This table gives calculated density, band gap and lattice parameter a for 6 crystals of space group P3m1. The method is PBEsol+D3(BJ)-ATM, and the program is the unnamed code. The mean atomic mass is not a calculated result. It follows directly from the formula. PBEsol+D3(BJ)-ATM usually underestimates band gaps compared with measurement.

| crystal | density (g/cm³) | mean atomic mass (u) | band gap (eV) | a (Å) |
|---|---|---|---|---|
| VPtSe3S | 7.7 | 85.83 | 0.00 | 3.54 |
| TiPtSe3S | 7.4 | 85.32 | 0.00 | 3.56 |
| In3AsP2 | 5.2 | 80.22 | 0.28 | 4.17 |
| Ga3AsP2 | 4.7 | 57.67 | 1.23 | 3.87 |
| Al2AsP | 3.1 | 39.96 | 1.48 | 3.90 |
| Al3AsP2 | 2.9 | 36.30 | 1.18 | 3.89 |

Without a single exception, the crystals keep the same sequence whether sorted by density or by mean atomic mass. Changing one element down its group gives the series Al3AsP2 2.9 g/cm³, Ga3AsP2 4.7 g/cm³, In3AsP2 5.2 g/cm³, in which the density rises at each step. VPtSe3S has the highest density in the table, 7.7 g/cm³, and Al3AsP2 has the lowest, at 2.9 g/cm³.